This table gives the work function and density of states near the Fermi level of 7 sheets that contain gallium. All values were calculated with PBEsol using GPAW.

```json
[
  {"crystal": "GaSbTe2Se", "work function (eV)": 4.9, "DOS within 0.2 eV of the Fermi level (states/eV per atom)": 0.35},
  {"crystal": "Ga2Te2Se", "work function (eV)": 5.1, "DOS within 0.2 eV of the Fermi level (states/eV per atom)": 0.38},
  {"crystal": "GaSb", "work function (eV)": 4.3, "DOS within 0.2 eV of the Fermi level (states/eV per atom)": 0.41},
  {"crystal": "GaSbTeSe2", "work function (eV)": 5.3, "DOS within 0.2 eV of the Fermi level (states/eV per atom)": 0.34},
  {"crystal": "GaGeSbTe4", "work function (eV)": 4.8, "DOS within 0.2 eV of the Fermi level (states/eV per atom)": 0.41},
  {"crystal": "GaSbSe3", "work function (eV)": 5.2, "DOS within 0.2 eV of the Fermi level (states/eV per atom)": 0.31},
  {"crystal": "Ga2PbTe4", "work function (eV)": 5.0, "DOS within 0.2 eV of the Fermi level (states/eV per atom)": 0.25}
]
```

There is a general tendency for the work function to be smaller when the density of states near the Fermi level is higher. This does not hold for GaSbTeSe2 and Ga2PbTe4. Although the density of states near the Fermi level of GaSbTeSe2 is higher (0.34 states/eV per atom compared with 0.25 states/eV per atom), its work function of 5.3 eV is larger than the 5.0 eV of Ga2PbTe4.